Using VASP 6.6.1 at the PBE level, we computed the minimum direct gap and electron affinity of 7 films with (101) faces. The table collects these results. We did not relax the structures again, since they had already been relaxed with PBEsol.

```
crystal,crystal structure,film,minimum direct gap (eV),electron affinity (eV)
Bi2TeO2(101),I4/mmm,11.3 Å,0.734,3.27
BaZn2As2(101),–,"12 Å, As at the surface",0.489,3.99
BaSrCl4(101),P4/mmm,4.1 Å,4.959,2.04
GeO2(101),rutile,4.8 Å,3.491,5.45
HfO2(101),P4_2/nmc,8.8 Å,4.415,2.51
ZrO2(101),P4_2/nmc,8.8 Å,3.852,3.07
Si2Sn(101),I4_1/amd,"8.0 Å, H-capped",0.838,3.71
```

Compare the electron affinity with the minimum direct gap: where the first is larger, the second is usually smaller. Compare GeO2(101) with Bi2TeO2(101). Although GeO2(101) has the larger electron affinity of the two (5.45 eV against 3.27 eV), its minimum direct gap of 3.491 eV is larger than the 0.734 eV of Bi2TeO2(101).